# Calculated volumes per atom of crystals of space group P6/mmm

Here are the calculated volumes per atom of 14 crystals of space group P6/mmm. Method: LDA, run in the unnamed code. The mean atomic mass was not computed. It is taken from each formula.

| crystal | mean atomic mass (u) | volume per atom (Å³) |
|---|---|---|
| ScCo3B2 | 41 | 9.65 |
| Pd | 106 | 14.47 |
| TlPt | 200 | 22.24 |
| V | 51 | 12.73 |
| B | 11 | 6.45 |
| Mo | 96 | 15.90 |
| Mn | 55 | 10.11 |
| WB2 | 68 | 8.52 |
| Au | 197 | 16.91 |
| Rb | 85 | 81.41 |
| Cu | 64 | 11.08 |
| YHg2 | 163 | 22.24 |
| In2Bi | 146 | 26.97 |
| Re | 186 | 14.56 |

In volume per atom, B sits at the bottom with 6.45 Å³. Rb sits at the top with 81.41 Å³. Where the volume per atom is larger, the mean atomic mass is usually higher too. The trend fails for Rb and Re. Rb has the larger volume per atom of the two, 81.41 Å³ against 14.56 Å³. Still, its mean atomic mass is lower, at 85 u against 186 u. Pd and Re match closely in volume per atom, at 14.47 Å³ and 14.56 Å³. In mean atomic mass they differ clearly, at 106 u and 186 u.